These are calculated values, not measured ones: longitudinal speed of sound, shear modulus and bulk modulus for 9 crystals of three elements, computed with PET-MAD-S 1.6 using UPET. The mean atomic mass column needs no calculation, since it is fixed by the formula.

<table>
<tr><th>crystal</th><th>longitudinal speed of sound (km/s)</th><th>mean atomic mass (u)</th><th>shear modulus (GPa)</th><th>bulk modulus (GPa)</th></tr>
<tr><td>LaRu3B2 (P6/mmm)</td><td>5.6</td><td>77.29</td><td>85.4</td><td>185</td></tr>
<tr><td>Ta2VN3 (R32)</td><td>7.1</td><td>75.81</td><td>215.7</td><td>338</td></tr>
<tr><td>BaPH (R3m)</td><td>4.1</td><td>56.44</td><td>21.7</td><td>36</td></tr>
<tr><td>Al2InAs3 (P3m1)</td><td>5.0</td><td>65.59</td><td>33.7</td><td>64</td></tr>
<tr><td>Hf3TaC4 (Pm-3m)</td><td>5.9</td><td>95.56</td><td>170.2</td><td>236</td></tr>
<tr><td>Li2Al3Ag3 (Pmmm)</td><td>4.4</td><td>52.30</td><td>28.4</td><td>71</td></tr>
<tr><td>TaNbC2 (Imm2)</td><td>5.7</td><td>74.47</td><td>89.7</td><td>231</td></tr>
<tr><td>WMo2O9 (Cmmm)</td><td>8.0</td><td>43.31</td><td>108.6</td><td>166</td></tr>
<tr><td>Ta2NbN3 (P-6)</td><td>6.4</td><td>82.80</td><td>167.9</td><td>271</td></tr>
</table>

The extremes of the longitudinal speed of sound are WMo2O9 at 8.0 km/s and BaPH at 4.1 km/s. There is a tendency for the longitudinal speed of sound to be higher where the shear modulus is higher. The trend breaks for Hf3TaC4 and WMo2O9. Although Hf3TaC4 has the higher shear modulus of the two (170.2 GPa and 108.6 GPa), its longitudinal speed of sound is lower, at 5.9 km/s against 8.0 km/s.